Results for the substitution energy, maximum gap near the Fermi level, distance to the site's neighbours and change in volume per atom of point defects in crystals that contain silicon

Calculations with r2SCAN in VASP gave the substitution energy, maximum gap near the Fermi level, distance to the site's neighbours and change in volume per atom for 7 point defects in crystals that contain silicon, which are tabulated below.

| crystal | crystal structure | defect | substitution energy (eV) | max. gap near the Fermi level (eV) | mean distance to neighbours (Å) | change in volume (%) |
|---|---|---|---|---|---|---|
| Si5Ge2 | Imm2 | P-doped, cell of 28 atoms | 0.3 | 0.313 | 2.34 | -1.310 |
| SiGe | wurtzite | Bi-doped, cell of 36 atoms | 1.8 | 0.355 | 2.65 | 2.112 |
| Si5Ge7 | P3m1 | Ga-doped, cell of 36 atoms | 0.2 | 0.380 | 2.42 | 0.322 |
| Si7Ge | P3m1 | Sb-doped, cell of 32 atoms | 1.2 | 0.474 | 2.56 | 1.329 |
| TiSiC2 | R3m | P-doped, cell of 28 atoms | 1.2 | 1.201 | 2.29 | 3.576 |
| SiGeSn2O8 | Cmmm | In-doped, cell of 48 atoms | 1.8 | 2.204 | 2.13 | 2.290 |
| Sc2Si2O7 | Fd-3m | Cd-doped, cell of 44 atoms | 8.4 | 4.157 | 2.14 | 1.220 |

The distance to the site's neighbours ranged from 2.13 Å for In-doped SiGeSn2O8 to 2.65 Å for Bi-doped SiGe. The distance to the site's neighbours tended to fall as the maximum gap near the Fermi level rose. The comparison of Sb-doped Si7Ge with P-doped Si5Ge2 ran counter to this: a maximum gap near the Fermi level of 0.474 eV against 0.313 eV came with a distance to the site's neighbours of 2.56 Å against 2.34 Å, so the distance to the site's neighbours of Sb-doped Si7Ge was larger.

All defects were neutral. Defect energies were calculated with the pure elements as the source and sink of exchanged atoms.